Calculations with PBEsol in VASP 6.6.1 gave the volume per atom, maximum zone-centre phonon frequency without LO shift, minimum optical phonon frequency and minimum direct gap of 7 crystals that contain indium, which are collected in the table.

```
crystal,structure,volume per atom (Å³),"max. phonon at Γ, no LO shift (cm⁻¹)",min. optical phonon at Γ (cm⁻¹),minimum direct gap (eV)
GaInCdS4,P222,23.665,334,56.73,1.49
Lu2GaInO6,P-3m1,13.425,658,-65.83,1.12
InAgO2,P6_3/mmc,14.656,639,28.86,1.00
LiInSe2,I4_1/amd,21.491,210,39.71,0.97
In2O3,P-3m1,12.358,518,101.09,0.69
ScIn3N4,P3m1,15.148,615,65.16,0.56
Sc3AlInN5,I4mm,11.030,764,-77.44,0.27
```

As a tendency, the crystals whose maximum zone-centre phonon frequency without LO shift is higher show a smaller volume per atom. An exception is found in InAgO2 and In2O3: the maximum zone-centre phonon frequency without LO shift of InAgO2 is higher (639 cm⁻¹ against 518 cm⁻¹), but its volume per atom of 14.656 Å³ is larger than the 12.358 Å³ of In2O3. The mean volume per atom is 13.480 Å³ among the 3 crystals that contain oxygen and 17.834 Å³ among the remainder. The volume per atom ranges from 11.030 Å³ for Sc3AlInN5 to 23.665 Å³ for GaInCdS4. In the table below, a negative phonon frequency denotes an imaginary frequency. Such a value indicates that the structure is not stable in this form. Whether each of these crystals can actually be prepared is not established by such calculations. Some are known only as computed structures.